## Defect formation energy and gap between filled and empty levels of point defects in crystals that contain molybdenum

The table lists the defect formation energy and gap between filled and empty levels of 12 point defects in crystals that contain molybdenum. All values were calculated with PBE+D3(BJ) in the unnamed plane-wave code.

```
crystal     crystal structure                                                                         defect  defect formation energy (eV)  gap between filled and empty levels (eV)
WMoSe4                  P-6m2                                     Se vacancy (next to 3 W), cell of 23 atoms                          3.21                                     0.551
WMoSe2S2                 P3m1                                               O interstitial, cell of 37 atoms                          0.30                                     0.058
WMoS4                   P-6m2                                                    W vacancy, cell of 23 atoms                          6.42                                     0.000
Mo4SeS7                  P3m1                                             S-on-Se antisite, cell of 48 atoms                         -0.59                                     0.672
Mo4Se5S3                   Cm                                     Se vacancy (site 2 of 5), cell of 23 atoms                          2.89                                     0.262
MoS2                 P6_3/mmc                                               O interstitial, cell of 25 atoms                          1.77                                     0.685
Mo4Te3S5                 P3m1                                     Mo vacancy (site 1 of 4), cell of 35 atoms                          4.02                                     0.000
Mo2TeSe3                 P3m1  Se-on-Te antisite, −1.5% biaxial strain in the (0001) plane, cell of 24 atoms                         -0.84                                     0.678
WMo3Se3S5                  Pm                                      S vacancy (site 3 of 5), cell of 23 atoms                          3.42                                     0.073
WMoSe3S                    Cm                      W-on-Mo antisite (next to 3 S and 3 Se), cell of 24 atoms                          0.27                                     0.827
WMo3Se8                 P-6m2                                              Se interstitial, cell of 37 atoms                          2.38                                     0.473
Mo4TeSe4S3                 Cm                                      S vacancy (site 3 of 3), cell of 23 atoms                          3.44                                     0.000
```

The 9 crystals that contain sulfur have a mean gap between filled and empty levels of 0.286 eV. The others have a mean of 0.567 eV. In general, a larger gap between filled and empty levels goes with a lower defect formation energy, with some exceptions. An exception is the Se vacancy in WMoSe4. Its gap between filled and empty levels is larger than that of the O interstitial in WMoSe2S2 (0.551 eV against 0.058 eV), but its defect formation energy is higher: 3.21 eV against 0.30 eV.

The defects are neutral. Their energies are for atoms exchanged with the pure elements.